The table lists the band gaps of 6 crystals of space group Pnma that contain oxygen, as calculated with WC in GPAW 26.7.0. Prior to these calculations, the structures were relaxed with PBEsol. The mean atomic mass follows from the composition and is therefore not a calculated result.

```
crystal  band gap (eV)  mean atomic mass (u)
ZrO2             4.255                 41.07
SiO2             5.522                 20.03
VO2              0.000                 27.65
TiO2             3.059                 26.62
HfO2             4.741                 70.16
SrHfO3           4.188                 62.82
```

With 5.522 eV, the band gap of SiO2 is the largest in the table. That of VO2, 0.000 eV, is the smallest. The mean atomic mass shows no clear dependence on the band gap among these crystals.